**Point defects in crystals that contain germanium and their density of states near the Fermi level and distance to the site's neighbours**

The following table gives density of states near the Fermi level and distance to the site's neighbours for 14 point defects in crystals that contain germanium. Each value is a calculated one. The method is PBEsol, and the program is GPAW.

| crystal | crystal structure | defect | DOS within 0.4 eV of the Fermi level (states/eV per atom) | mean distance to neighbours (Å) |
|---|---|---|---|---|
| Si2GeC | P3m1 | 25% B | 0.162 | 2.0296 |
| Si2GeSnC2 | P3m1 | 8.33% Ga | 0.144 | 2.3420 |
| Si7Ge | R3 | Al-doped, −1.5% biaxial strain in the (0001) plane, cell of 32 atoms | 0.148 | 2.4693 |
| GePb | zinc blende | 25% Al | 0.308 | 2.5208 |
| Co3Pt5Si7Ge | Pm | 14.3% Al | 0.269 | 2.5562 |
| Ge3Sn | R3m | 25% In | 0.174 | 2.5764 |
| SiGeSn2 | Pmm2 | 25% As | 0.338 | 2.6055 |
| Ge | R-3 | 6.25% Sn | 0.177 | 2.6560 |
| Ti2Si3Ge | C222 | 16.7% Ga | 0.448 | 2.7029 |
| W2Si3Ge | Amm2 | 16.7% Bi | 0.184 | 2.7528 |
| TaGe2 | P6_222 | 5.56% Zn | 0.301 | 2.7597 |
| CuAg5Ge2 | Pmm2 | 25% Zn | 0.300 | 2.7915 |
| Ti3NbSi2Ge2 | Pmmm | 25% Sb | 0.580 | 2.8929 |
| MgScGe2 | Amm2 | 25% Na | 0.416 | 2.9483 |

The density of states near the Fermi level and the distance to the site's neighbours tend to rise together. A higher density of states near the Fermi level usually goes with a larger distance to the site's neighbours. An exception is GePb with 25% Al. Its density of states near the Fermi level of 0.308 states/eV per atom is higher than the 0.177 states/eV per atom of Ge with 6.25% Sn. Its distance to the site's neighbours of 2.5208 Å is smaller than the 2.6560 Å of Ge with 6.25% Sn.